# Formation energy and mean nearest-neighbour distance: results for crystals that contain tungsten

This table holds formation energy and mean nearest-neighbour distance for 13 crystals that contain tungsten. The calculations used LDA as implemented in the unnamed code.

```
crystal     structure  formation energy (eV/atom)  mean nearest-neighbour distance (Å)
CrAl10W          P312                       -0.13                                 2.67
WSiGe            I4mm                       -0.21                                 2.61
Re3WTe4S4         R3m                       -0.52                                 2.47
WMo3N4          P-6m2                       -0.74                                 2.14
WMo3N4          P-3m1                       -0.78                                 2.13
Hf3W3C2N4        P321                       -0.99                                 2.19
Zr2HfWBr12       R-3m                       -1.17                                 2.53
Hf3W3Mo2N8         Pm                       -1.19                                 2.17
Zr2HfWCl12       R-3m                       -1.54                                 2.38
WMoO6          P42_12                       -2.34                                 1.81
Ta2VWO8          P2/m                       -2.71                                 1.96
Ti2NbWO8           Pm                       -2.97                                 1.94
Zr2HfWF12        R-3m                       -3.13                                 2.02
```

The mean nearest-neighbour distance is largest for CrAl10W, with 2.67 Å, and smallest for WMoO6, with 1.81 Å. A higher formation energy tends to go with a larger mean nearest-neighbour distance. Not all crystals follow this. WMo3N4 (P-3m1) has a higher formation energy than Zr2HfWCl12, -0.78 eV/atom against -1.54 eV/atom. Its mean nearest-neighbour distance, 2.13 Å, is still smaller than the 2.38 Å of Zr2HfWCl12. The mean nearest-neighbour distance goes up with each step down the group. The values are Zr2HfWF12 2.02 Å, Zr2HfWCl12 2.38 Å, Zr2HfWBr12 2.53 Å.